### Computed values of band gap, density and volume per atom for crystals that contain selenium

For this report, the band gap, density and volume per atom of 16 crystals that contain selenium were calculated with r2SCAN using VASP, and the results are collected in the following table. The column for mean atomic mass follows from the formula alone and is therefore not a calculated result.

| crystal | band gap (eV) | density (g/cm³) | mean atomic mass (u) | volume per atom (Å³) |
|---|---|---|---|---|
| GeSnSe4 (I-4) | 1.84 | 4.631 | 85 | 30.3 |
| Sn2Se3S (R-3m) | 0.66 | 5.321 | 84 | 26.3 |
| ZrTiSe4 (Imma) | 0.00 | 5.107 | 76 | 24.7 |
| Ge6Sn2TeSe7 (Pm) | 0.40 | 5.531 | 85 | 25.4 |
| Ag4TeSeS4 (Cm) | 0.00 | 6.381 | 77 | 19.9 |
| ScSe (rock salt) | 0.00 | 5.034 | 62 | 20.4 |
| Cu4SeS (Amm2) | 0.00 | 5.932 | 61 | 17.0 |
| Zn2SeS (Pmn2_1) | 2.20 | 4.760 | 60 | 21.1 |
| CuAgHgGeSe4 (Ama2) | 0.00 | 6.277 | 95 | 25.1 |
| GeSnTeSe (R3m) | 0.53 | 5.867 | 99 | 28.2 |
| VCu3Se4 (I-42m) | 0.00 | 5.570 | 70 | 20.8 |
| Mg3ZnSe2S2 (Pm) | 2.92 | 3.185 | 45 | 23.5 |
| Ba2CuSe3 (P-6) | 0.00 | 4.039 | 96 | 39.4 |
| In3AgSbAsSe2 (Pm) | 0.00 | 5.592 | 101 | 30.0 |
| Zr3HfSe8 (C222) | 0.26 | 5.585 | 90 | 26.9 |
| Sn2Pb3Se4S (R3m) | 0.22 | 7.151 | 121 | 28.0 |

In most cases, the crystals with a larger volume per atom are also the ones whose mean atomic mass is higher, so the two properties tend to rise together. Not all crystals fit this pattern, as the case of Mg3ZnSe2S2 and Ag4TeSeS4 shows: the volume per atom of Mg3ZnSe2S2 is larger (23.5 Å³ against 19.9 Å³), while its mean atomic mass is lower (45 u against 77 u). Of all the crystals in the table, Ba2CuSe3 has the largest volume per atom at 39.4 Å³, while Cu4SeS has the smallest volume per atom at 17.0 Å³.